Using VASP with r2SCAN, change in volume per atom, distance to the site's neighbours and maximum gap near the Fermi level were calculated for 11 point defects in crystals that contain lead. The table gives the results.

<table>
<tr><th>crystal</th><th>crystal structure</th><th>defect</th><th>change in volume (%)</th><th>mean distance to neighbours (Å)</th><th>max. gap near the Fermi level (eV)</th></tr>
<tr><td>ZrTi2Pb3O9</td><td>Pm</td><td>5.56% N</td><td>0.4</td><td>2.12</td><td>1.5</td></tr>
<tr><td>ScTaPb2O6</td><td>Pmm2</td><td>8.33% Cl</td><td>11.8</td><td>2.74</td><td>3.0</td></tr>
<tr><td>Sn4Pb2Se3S3</td><td>Pm</td><td>12.5% Sb</td><td>-3.2</td><td>2.93</td><td>0.6</td></tr>
<tr><td>CdPbTeS</td><td>R3m</td><td>Al-doped, cell of 28 atoms</td><td>-0.6</td><td>2.79</td><td>0.9</td></tr>
<tr><td>MgPbSeS</td><td>P-6m2</td><td>25% Al, +1.6% biaxial strain in the (0001) plane</td><td>2.8</td><td>2.73</td><td>0.6</td></tr>
<tr><td>Pb5Se4S</td><td>Immm</td><td>12.5% P</td><td>-2.1</td><td>2.93</td><td>0.5</td></tr>
<tr><td>PbAs2O6</td><td>P-31m</td><td>Ti-doped, cell of 27 atoms</td><td>-1.5</td><td>1.96</td><td>2.4</td></tr>
<tr><td>Rb2PbCl6</td><td>Fm-3m</td><td>Bi-doped, cell of 36 atoms</td><td>0.5</td><td>2.60</td><td>3.2</td></tr>
<tr><td>MgPb2SeS2</td><td>Immm</td><td>Sb-doped, cell of 30 atoms</td><td>1.4</td><td>2.81</td><td>0.5</td></tr>
<tr><td>GePbTeS</td><td>R3m</td><td>14.3% As</td><td>-1.8</td><td>2.57</td><td>0.7</td></tr>
<tr><td>PbSe</td><td>rock salt</td><td>I-doped, cell of 32 atoms</td><td>1.8</td><td>3.29</td><td>0.6</td></tr>
</table>

The maximum gap near the Fermi level and the change in volume per atom do not follow each other in any clear way here. Splitting the table, the 3 crystals that contain oxygen give a mean change in volume per atom of 3.6 %, and the remaining ones -0.2 %.